**Table of density of states near the Fermi level and Fermi velocity: crystals of two elements**

Listed here are the density of states near the Fermi level and Fermi velocity of 9 crystals of two elements, as obtained from r2SCAN+SOC calculations run in the unnamed plane-wave code. We took the crystal structures from an earlier relaxation with r2SCAN. Unlike the other columns, the mean atomic mass is taken from the formula, not from the calculations.

```
crystal	structure	DOS within 0.2 eV of the Fermi level (states/eV per atom)	mean atomic mass (u)	mean Fermi velocity (×10⁵ m/s)
TiSe	NiAs type	0.646	63.4	2.5
TiPd	Pmma	1.047	77.1	3.2
Ta2Br	C2/m	0.763	147.3	3.6
Ta2Cl	C2/m	0.684	132.4	3.9
Sr2N	R-3m	0.287	63.1	5.2
VW3	Cmmm	0.446	150.6	5.7
TiGa3	Cu3Au type	0.517	64.3	6.1
TlBi	zinc blende	0.169	206.7	6.9
Al2Pt	antifluorite	0.380	83.0	9.8
```

In most cases, the crystals with a higher Fermi velocity are those with a lower density of states near the Fermi level. The tendency does not hold for Ta2Br and TiSe. With 3.6 ×10⁵ m/s against 2.5 ×10⁵ m/s, Ta2Br has the higher Fermi velocity, but with 0.763 states/eV per atom against 0.646 states/eV per atom, its density of states near the Fermi level is higher. No crystal in the table exceeds the Fermi velocity of Al2Pt, which is 9.8 ×10⁵ m/s, and none falls below that of TiSe, which is 2.5 ×10⁵ m/s.